Crystals that contain tellurium: Young's modulus, bulk modulus and Poisson's ratio

For 19 crystals that contain tellurium, the Young's modulus, bulk modulus and Poisson's ratio were calculated at the PBEsol level in VASP 6.6.1. The results are tabulated below.

```
crystal         structure  Young's modulus (GPa)  bulk modulus (GPa)  Poisson's ratio
Sc2Ag2TeSe3          Fmm2                  17.88               52.21             0.44
NaGa2AgTe4            I-4                  20.58               36.56             0.41
MnTe          zinc blende                  25.81               31.90             0.37
MgCdTe2                Cm                  32.97               38.64             0.36
In2Te5               I4/m                  36.43               19.94             0.20
Mg3Zn2CdTe6          P3m1                  38.41               40.79             0.34
Cd4Te3S             P-43m                  39.60               45.82             0.36
MgZnHg2Te4           Pmm2                  40.31               42.27             0.34
ZnCd3Te2SeS            Pm                  41.41               47.76             0.36
GaHgSbTe              R3m                  54.83               45.97             0.30
SrSn3Te4            Pm-3m                  60.34               44.73             0.28
CaSnTe2            P4/mmm                  60.54               43.78             0.27
CaPb3Te4            Pm-3m                  61.98               44.17             0.27
Zn5Te3Se2             R3m                  65.89               55.24             0.30
Sr4TeSe3            Pm-3m                  66.31               42.21             0.24
Sr2TeO             P4/mmm                  72.73               45.19             0.23
ScCuTeS              Pmm2                  92.81               59.47             0.24
TiFeTe       half-Heusler                 208.00              161.59             0.29
WTeO6              P4/mmm                 332.18              219.54             0.25
```

A higher Poisson's ratio mostly went together with a lower Young's modulus. Zn5Te3Se2 and In2Te5 went against this trend. Zn5Te3Se2 had the higher Poisson's ratio of the two (0.30 against 0.20), yet its Young's modulus was higher: 65.89 GPa against 36.43 GPa. The upper end of the Poisson's ratio range was 0.44, for Sc2Ag2TeSe3. The lower end was 0.20, for In2Te5. The 3 crystals that contain strontium had a mean Poisson's ratio of 0.25, the others one of 0.32.